Below are density and volume per atom of 20 crystals of two elements. None of the values is measured. They were computed in GPAW with PBEsol+D3(BJ)+ATM. The formula determines the mean atomic mass. No calculation was involved.

| crystal | structure | density (g/cm³) | volume per atom (Å³) | mean atomic mass (u) |
|---|---|---|---|---|
| Al2Cu | I4/mcm | 4.6 | 14.0 | 39 |
| MgS | wurtzite | 2.1 | 22.0 | 28 |
| WB2 | P6/mmm | 13.4 | 8.5 | 68 |
| ZrC | NiAs type | 6.9 | 12.4 | 52 |
| CdSe | wurtzite | 5.8 | 27.3 | 96 |
| Al3Cu | Cu3Au type | 4.2 | 14.3 | 36 |
| Ti3Sn | Fm-3m | 6.6 | 16.6 | 66 |
| BiO | R3m | 9.2 | 20.4 | 112 |
| HfB2 | P6/mmm | 11.5 | 9.6 | 67 |
| Ti3Al | Fm-3m | 4.6 | 15.5 | 43 |
| Mo3Si | Pm-3n | 9.3 | 14.1 | 79 |
| Ti2O | CdI2 type | 5.3 | 11.7 | 37 |
| ZnS | zinc blende | 4.3 | 18.8 | 49 |
| InPd | CsCl type | 11.1 | 16.6 | 111 |
| TiW | Cmmm | 12.7 | 15.2 | 116 |
| SiC | wurtzite | 3.2 | 10.2 | 20 |
| Ti3Si | Fm-3m | 4.9 | 14.4 | 43 |
| CrB2 | P6/mmm | 5.5 | 7.4 | 25 |
| InRh | CsCl type | 11.4 | 15.9 | 109 |
| TiAl3 | Pmm2 | 3.5 | 15.3 | 32 |

WB2 has the highest density in the table: 13.4 g/cm³. MgS has the lowest: 2.1 g/cm³. The mean atomic mass and the density tend to rise together. Crystals with a higher mean atomic mass mostly have a higher density. Not every pair fits. For BiO, the mean atomic mass is 112 u, higher than the 68 u of WB2. Its density of 9.2 g/cm³ is lower than the 13.4 g/cm³ of WB2. BiO has the heavier atoms. Yet WB2 is the denser crystal. The atoms of BiO occupy 20.4 Å³ each, against 8.5 Å³. Density is mass over volume per atom. The extra volume outweighs the extra mass. Ti3Sn and HfB2 match closely in mean atomic mass (66 u, 67 u). They part clearly in density (6.6 g/cm³, 11.5 g/cm³). Mean density: 10.1 g/cm³ for the 3 crystals that contain boron, 6.5 g/cm³ for all others.